**Results for crystals that contain barium: band gaps**

We calculated the band gaps of 8 crystals that contain barium with PBEsol, using Quantum ESPRESSO. The results are collected in the table. The structures used here had been relaxed beforehand with PBE. Unlike the other columns, the mean atomic mass followed directly from the formula.

```
crystal            structure  mean atomic mass (u)  band gap (eV)
Ba4PbO5               I4/mmm                  83.7           1.18
BaSrH4                P4/mmm                  38.2           0.53
BaGaCuF6                P312                  42.7           0.51
BaSnO3      cubic perovskite                  60.8           0.27
BaTiTe3             P6_3/mmc                 113.6           0.00
BaNi2As2              I4/mmm                  80.9           0.00
BaSr2Ru3O9            P4/mmm                  50.7           0.00
BaCoCO2               P4/mmm                  48.1           0.00
```

The mean atomic mass did not follow the band gap in any clear way here.